The table lists minimum direct gap and effective electron mass for 10 crystals of four elements. We compute every value with PBE, running CP2K 2026.2. The geometry comes from another method: we relax each crystal structure with PBEsol before computing anything else.

```
crystal             minimum direct gap (eV)  electron mass (mₑ)
BaSrHf2O6 (Fm-3m)                      3.67                0.46
Sc3Zn2AlO8 (R-3m)                      3.34                0.39
Sr2ZrSnO6 (Pmm2)                       2.94                0.31
ScAl2Ga3N6 (P31m)                      2.79                0.24
HfSnPb2O6 (Fm-3m)                      2.56                0.27
Sc5Al2InN8 (I-4m2)                     2.42                0.36
ScTaGe2O6 (Fm-3m)                      1.69                0.28
CsTlP2S6 (Imm2)                        1.58                0.75
CsY2CuS4 (Cmcm)                        1.03                0.68
Ga3InB2N6 (P3m1)                       0.92                0.33
```

Of all these crystals, Ga3InB2N6 shows the smallest minimum direct gap at 0.92 eV, while BaSrHf2O6 reaches 3.67 eV, the largest minimum direct gap here. If we plot minimum direct gap against effective electron mass for these crystals, we get no clear pattern. The 5 crystals that contain oxygen have a mean minimum direct gap of 2.84 eV, and the others have one of 1.75 eV.